This table contains calculated values of the density and band gap for 6 crystals of space group R3m that contain iodine. The calculations were made with PBEsol in VASP.

| crystal | density (g/cm³) | band gap (eV) |
|---|---|---|
| K2SI3Br3 | 4.025 | 0.5 |
| K2TeI3Br3 | 3.963 | 1.5 |
| K2SeI3Br3 | 4.059 | 0.9 |
| NaInPI | 4.545 | 0.8 |
| CsS3I | 3.241 | 1.4 |
| MgCdAsI | 4.359 | 0.0 |

Among the crystals listed, the density is highest for NaInPI at 4.545 g/cm³ and lowest for CsS3I at 3.241 g/cm³. A tendency is seen for the density to be lower in crystals whose band gap is larger. This does not hold for K2TeI3Br3 and CsS3I. The band gap of K2TeI3Br3 is larger, 1.5 eV against 1.4 eV, while its density is higher, 3.963 g/cm³ against 3.241 g/cm³.